Calculated substitution energy, change in volume per atom and distance to the site's neighbours for 9 point defects in crystals that contain silicon (PBE, GPAW).

\begin{tabular}{lrrrrr}
\hline
crystal & crystal structure & defect & substitution energy (eV) & change in volume (\%) & mean distance to neighbours (Å) \\
\hline
Si4Ge3Sn & R3m & Ga-doped, cell of 32 atoms & -0.2 & -1.5 & 2.443 \\
SiGe2Sn & R3m & In-doped, cell of 28 atoms & 0.0 & 1.7 & 2.662 \\
Si3Ge & P3m1 & P-doped, −1.5\% biaxial strain in the (0001) plane, cell of 36 atoms & 0.2 & -0.7 & 2.337 \\
Si & diamond & P-doped, cell of 32 atoms & 0.2 & -0.8 & 2.354 \\
ZrCuSiAs & P4/nmm & Hf-doped, cell of 32 atoms & 0.4 & -0.1 & 2.786 \\
SiGe & zinc blende & As-doped, cell of 32 atoms & 0.6 & 0.1 & 2.465 \\
Co3RhSi4 & R3 & Ge-doped, cell of 32 atoms & 0.8 & 0.8 & 2.642 \\
SiSn & P3m1 & Bi-doped, cell of 24 atoms & 1.0 & 1.4 & 2.747 \\
Si3Ge5 & P-43m & N-doped, cell of 32 atoms & 2.0 & -3.3 & 2.133 \\
\hline
\end{tabular}

On the whole, crystals with a larger change in volume per atom also have a larger distance to the site's neighbours, though not without exception. Compare In-doped SiGe2Sn with Hf-doped ZrCuSiAs: In-doped SiGe2Sn has the larger change in volume per atom (1.7 % against -0.1 %) but the smaller distance to the site's neighbours (2.662 Å against 2.786 Å). Range of change in volume per atom: from -3.3 % for N-doped Si3Ge5 up to 1.7 % for In-doped SiGe2Sn.

Note on defects: neutral, and energies for atoms swapped with the pure elements.